Phosphorus-doped crystals: calculated distance to the site's neighbours, change in volume per atom and substitution energy

The table below collects the calculated distance to the site's neighbours, change in volume per atom and substitution energy of 13 phosphorus-doped crystals, obtained with PET-OMat-S in UPET 0.3.1.

| crystal | crystal structure | defect | mean distance to neighbours (Å) | change in volume (%) | substitution energy (eV) |
|---|---|---|---|---|---|
| Nb3Se4 | P6_3/m | P-doped, cell of 42 atoms | 2.624 | -1.03 | -0.091 |
| In4AsN3 | P-43m | P-doped, cell of 32 atoms | 2.565 | 3.06 | -0.688 |
| Si2GeSn | R3m | P-doped, cell of 28 atoms | 2.539 | -0.20 | -0.248 |
| Ga6In2Sb3As5 | P3m1 | P-doped, cell of 48 atoms | 2.472 | -0.55 | 0.030 |
| RuSbAs | Pmn2_1 | P-doped, −1% biaxial strain in the (010) plane, cell of 24 atoms | 2.455 | -0.46 | -0.238 |
| Ge | P6_3/mmc | P-doped, −2% biaxial strain in the (0001) plane, cell of 36 atoms | 2.431 | -0.13 | 0.149 |
| Si5Ge7 | P3m1 | P-doped, cell of 36 atoms | 2.418 | -0.09 | 0.186 |
| Ge3C | P-4m2 | P-doped, cell of 32 atoms | 2.401 | 3.60 | -1.379 |
| Si7Ge8Sn | Cm | P-doped, cell of 32 atoms | 2.373 | -0.92 | 0.101 |
| Si4Ge3C | P-43m | P-doped, cell of 32 atoms | 2.334 | -1.05 | -0.483 |
| LaCuSeO | P4/nmm | P-doped, cell of 32 atoms | 2.319 | -0.47 | 0.800 |
| ScAl5N6 | C2/m | P-doped, cell of 36 atoms | 2.291 | 5.54 | 4.961 |
| Si3C | P-4m2 | P-doped, +1.2% biaxial strain in the (001) plane, cell of 32 atoms | 2.266 | -0.88 | -0.785 |

With 5.54 %, P-doped ScAl5N6 has the largest change in volume per atom in the table, and P-doped Si4Ge3C has the smallest, at -1.05 %. Across these crystals, the substitution energy does not follow the change in volume per atom in any evident way. Defect energies refer to neutral defects, with atoms exchanged with the pure elements.